# Data set: maximum atomic spin moment, maximum shift of a host atom and gap between filled and empty levels of point defects in crystals that contain chlorine

The table below gives calculated maximum atomic spin moment, maximum shift of a host atom and gap between filled and empty levels for 13 point defects in crystals that contain chlorine, obtained with PBEsol as implemented in GPAW.

```
crystal     crystal structure                                                                  defect  max. spin moment of an atom (μB)  max. shift of a host atom (Å)  gap between filled and empty levels (eV)
CsRbPdCl6               F-43m                                            Rb vacancy, cell of 35 atoms                             0.022                          0.081                                      0.00
Cs2SnI3Cl3                R3m                                            Sn vacancy, cell of 35 atoms                             0.454                          0.998                                      0.00
FeAsCl                 Pmn2_1                                            As vacancy, cell of 23 atoms                             1.869                          0.207                                      0.02
WPCl                        –                               P-on-Cl antisite, sheet, cell of 36 atoms                             0.092                          0.047                                      0.00
NaCl                rock salt                                            Cl vacancy, cell of 31 atoms                             0.014                          0.004                                      0.34
CdCl2                       –                                     Cd vacancy, sheet, cell of 35 atoms                             0.086                          0.148                                      0.00
CsCl                rock salt                                            Cl vacancy, cell of 31 atoms                             0.009                          0.033                                      0.13
Li5BrCl4                 Immm                                       Cl interstitial, cell of 31 atoms                             0.213                          1.266                                      0.44
Na6ICl5                  Cmmm                              Na vacancy (site 1 of 4), cell of 23 atoms                             0.164                          0.459                                      0.00
Ca2AsCl                  P3m1  Cl vacancy, +1.5% biaxial strain in the (0001) plane, cell of 35 atoms                             0.019                          0.073                                      0.27
Na2MnCl4                 Pbam                                            Na vacancy, cell of 27 atoms                             4.168                          0.343                                      0.00
Cs2HfCl6                Fm-3m                                            Cs vacancy, cell of 35 atoms                             0.020                          0.039                                      0.00
Cs2NaCl3                P-3m1                                            Na vacancy, cell of 23 atoms                             0.057                          0.231                                      0.00
```

The values of maximum shift of a host atom span from 0.004 Å (the Cl vacancy in NaCl) up to 1.266 Å (the Cl interstitial in Li5BrCl4). Sorting the table by maximum shift of a host atom shows that the maximum atomic spin moment is mostly larger where the maximum shift of a host atom is larger, though not in every case. One counter-example is the Cl interstitial in Li5BrCl4, whose maximum shift of a host atom of 1.266 Å is larger than the 0.343 Å of the Na vacancy in Na2MnCl4. Even so, its maximum atomic spin moment is smaller, at 0.213 μB compared with 4.168 μB. The Na vacancy in Na6ICl5 is a further exception: its maximum shift of a host atom of 0.459 Å is larger than the 0.207 Å of the As vacancy in FeAsCl, yet its maximum atomic spin moment of 0.164 μB is smaller than that of the As vacancy in FeAsCl (1.869 μB).